The table below lists the densities of states near the Fermi level of 11 crystals that contain selenium, as calculated with PBEsol in GPAW. Before the calculations, the structures were relaxed with rev-vdW-DF2. The column for mean atomic mass follows from the formula of each crystal and does not depend on the calculations.

\begin{tabular}{lrr}
\hline
crystal & mean atomic mass (u) & DOS within 0.2 eV of the Fermi level (states/eV per atom) \\
\hline
TaWTe2Se2 (P3m1) & 129.7 & 0.504 \\
TaTeSe (P-6m2) & 129.2 & 0.995 \\
VWSe3S (P3m1) & 84.0 & 0.354 \\
VSn2Se6 (P-3m1) & 84.7 & 0.388 \\
In4Se2SI (Cm) & 97.0 & 0.474 \\
HfVSe2S2 (P-3m1) & 75.2 & 0.318 \\
ZrPdSe4 (P2/m) & 85.6 & 0.343 \\
RePbSe2S2 (P3m1) & 102.6 & 0.768 \\
PtReSe4 (P2/m) & 116.2 & 0.597 \\
TaWSe3S (P3m1) & 105.6 & 0.440 \\
NbMoSe4 (P-6m2) & 84.1 & 0.470 \\
\hline
\end{tabular}

A higher density of states near the Fermi level is usually accompanied by a higher mean atomic mass in this table. Not every crystal fits. In4Se2SI has a higher density of states near the Fermi level than TaWSe3S (0.474 states/eV per atom against 0.440 states/eV per atom), but a lower mean atomic mass (97.0 u against 105.6 u). The same irregularity appears in the comparison of RePbSe2S2 with TaWTe2Se2, where RePbSe2S2 combines the higher density of states near the Fermi level (0.768 states/eV per atom, against 0.504 states/eV per atom) with a mean atomic mass that is lower (102.6 u, against 129.7 u). The density of states near the Fermi level ranges from 0.318 states/eV per atom for HfVSe2S2 to 0.995 states/eV per atom for TaTeSe. Averaged over the 3 crystals that contain vanadium, the density of states near the Fermi level is 0.353 states/eV per atom. For the remaining crystals the average is 0.574 states/eV per atom.